All values in the table are calculated. They cover the maximum gap near the Fermi level and change in volume per atom of 11 point defects in crystals that contain boron and come from PBE runs in GPAW.

| crystal | crystal structure | defect | max. gap near the Fermi level (eV) | change in volume (%) |
|---|---|---|---|---|
| BN | I-4m2 | 12.5% Si, −2% biaxial strain in the (001) plane | 3.37 | 4.62 |
| B6P | R-3m | Si-doped, cell of 28 atoms | 2.43 | 1.38 |
| CuBS2 | I-42d | Cl-doped, cell of 32 atoms | 0.95 | 1.95 |
| Al2B3As5 | C2 | 11.1% Ge | 0.85 | 3.32 |
| BP | I-4m2 | Si-doped, +1.6% biaxial strain in the (001) plane, cell of 32 atoms | 0.84 | -0.01 |
| B2SbAs | P-4m2 | Sn-doped, cell of 32 atoms | 0.81 | 1.54 |
| BAs | zinc blende | C-doped, cell of 54 atoms | 0.64 | -0.31 |
| Ga3BAs4 | P-43m | C-doped, cell of 32 atoms | 0.55 | -3.82 |
| GaBAs2 | P-4m2 | 10% Si | 0.36 | -0.19 |
| GaBP2 | R3m | 14.3% Cd | 0.30 | 0.57 |
| GaB2As3 | Imm2 | 10% C | 0.23 | -0.25 |

- The change in volume per atom ranges from -3.82 % for C-doped Ga3BAs4 to 4.62 % for BN with 12.5% Si.
- The maximum gap near the Fermi level generally follows the change in volume per atom: where one is larger, the other is usually larger.
- One exception is GaBP2 with 14.3% Cd, whose change in volume per atom of 0.57 % is larger than the -0.31 % of C-doped BAs, whilst its maximum gap near the Fermi level, 0.30 eV, is smaller than 0.64 eV.
- The mean change in volume per atom is -0.92 % for the 4 crystals that contain gallium and 1.78 % for the others.